Each of the 20 point defects in crystals that contain aluminium below appears with its distance to the site's neighbours and change in volume per atom. The values come from calculations with GFN1-xTB in tblite.

```
crystal,crystal structure,defect,mean distance to neighbours (Å),change in volume (%)
Al5As4P,R3m,"Cd-doped, cell of 30 atoms",2.68,2.2
Al3AsP2,Imm2,"Pb-doped, cell of 30 atoms",2.75,3.2
Al3Ga2As5,R3m,"In-doped, cell of 30 atoms",2.65,0.2
AlP,zinc blende,"Sb-doped, cell of 54 atoms",2.60,0.4
AlGaAsP,Pmm2,"Cd-doped, cell of 32 atoms",2.67,1.9
Al2InP3,P3m1,"Mg-doped, cell of 24 atoms",2.50,-0.8
AlAs,zinc blende,"Be-doped, cell of 32 atoms",2.31,-1.8
AlGa4As5,R3m,"Hg-doped, cell of 30 atoms",2.69,1.1
GaAlP2,R3m,14.3% Ge,2.52,1.0
AlGa5As6,P3m1,"Pb-doped, cell of 36 atoms",2.78,2.5
GaAlAs2,Cm,"Zn-doped, cell of 36 atoms",2.55,0.2
AlInAsP,Pmm2,"Zn-doped, cell of 24 atoms",2.57,1.1
AlIn4P5,R3m,"As-doped, cell of 30 atoms",2.63,0.2
Al4AsP3,Pm,12.5% Zn,2.52,1.8
AlGaInP3,P3m1,"Mg-doped, cell of 24 atoms",2.49,0.8
AlGaIn3P5,R3m,16.7% Pb,2.71,1.8
AlGa2As3,P3m1,"Be-doped, cell of 36 atoms",2.35,-1.5
Al2AsP,R3m,14.3% Sn,2.54,2.3
Al4GaAs5,Cm,8.33% Cd,2.69,2.0
AlInP2,Cm,11.1% Zn,2.57,0.0
```

The change in volume per atom and the distance to the site's neighbours mostly rise together in this table. Compare Al4AsP3 with 12.5% Zn with In-doped Al3Ga2As5: the change in volume per atom of Al4AsP3 with 12.5% Zn, 1.8 %, exceeds that of In-doped Al3Ga2As5, 0.2 %, yet the distance to the site's neighbours of Al4AsP3 with 12.5% Zn, 2.52 Å, is smaller than the 2.65 Å of In-doped Al3Ga2As5. The change in volume per atom ranges from −1.8 % for Be-doped AlAs to 3.2 % for Pb-doped Al3AsP2.